# Summary of band gaps for crystals that contain sulfur

For 8 crystals that contain sulfur, the band gaps were calculated with HSE06@PBE, using GPAW. The results are given in the table below. All calculations used structures that had been relaxed beforehand with PBEsol. The mean atomic mass is taken from the formula of each crystal and was not calculated.

```
crystal     structure  mean atomic mass (u)  band gap (eV)
GePbTeS           R3m                 109.9          0.734
Mg2Cd3SeS4       Imm2                  59.3          1.286
Mg3HgTe3S        P3m1                  86.0          1.371
Cd5SeS4          Imm2                  76.9          1.789
ZnCd3S4            Cm                  66.4          2.292
MgZn3S4        Pmc2_1                  43.6          3.640
BPS2O2             C2                  23.0          3.877
CsCSN            Pbcm                  47.7          5.181
```

At the upper end of the band gap values is CsCSN, with 5.181 eV. At the lower end is GePbTeS, with 0.734 eV. The mean atomic mass and the band gap mostly move in opposite directions. A crystal with a higher mean atomic mass usually has a smaller band gap. Compare Cd5SeS4 and Mg2Cd3SeS4: the mean atomic mass is higher for Cd5SeS4 (76.9 u as opposed to 59.3 u), yet the band gap of Cd5SeS4 is larger, at 1.789 eV against 1.286 eV.